# Table of films that contain magnesium with their minimum direct gap and electron affinity

The table lists the minimum direct gap and electron affinity of 18 films that contain magnesium, calculated with HSE06@PBE in GPAW 26.7.0. Before these calculations, the crystal structures were relaxed with PBE.

```
crystal               crystal structure    film  minimum direct gap (eV)  electron affinity (eV)
MgTa2O6(100)                   P4_2/mnm   9.5 Å                      5.1                    4.20
MgGeO3(0001)                        R-3  13.9 Å                      5.4                    1.82
MgH2(100)                        rutile  13.5 Å                      4.8                    2.36
Mg2ZnCdO4(11-20)                   P3m1   6.7 Å                      3.0                    3.96
MgSiAs2(010)                     Pna2_1   4.2 Å                      2.1                    3.90
MgZn5O6(10-10)                     P31m   9.9 Å                      3.2                    4.51
Mg2PCl(11-20)                      P3m1   4.0 Å                      3.0                    3.04
MgS(10-10)                       P6_3mc   7.0 Å                      3.9                    3.59
KMgAs(100)                       P4/nmm   4.6 Å                      1.6                    1.53
Mg2Zn3SnSe3S3(10-10)               P31m   6.0 Å                      2.2                    3.41
Mg2SeS(11-20)                      P3m1  12.5 Å                      3.9                    3.08
MgGeN2(100)                      Pna2_1  11.1 Å                      2.5                    3.25
MgTe(110)                   zinc blende  11.5 Å                      3.2                    3.06
MgC2(001)                        I4/mmm   8.4 Å                      4.1                    3.72
Mg2AsI(11-20)                       R3m  11.2 Å                      2.0                    3.48
MgHgS2(11-20)                       R3m   8.3 Å                      2.6                    4.19
Mg4ZnS5(100)                       C2/m  21.2 Å                      2.4                    3.40
MgGeP2(110)                       I-42d   4.1 Å                      2.1                    4.03
```

We find no clear pattern between the minimum direct gap and the electron affinity in these crystals. The electron affinity ranges from 1.53 eV for KMgAs(100) to 4.51 eV for MgZn5O6(10-10).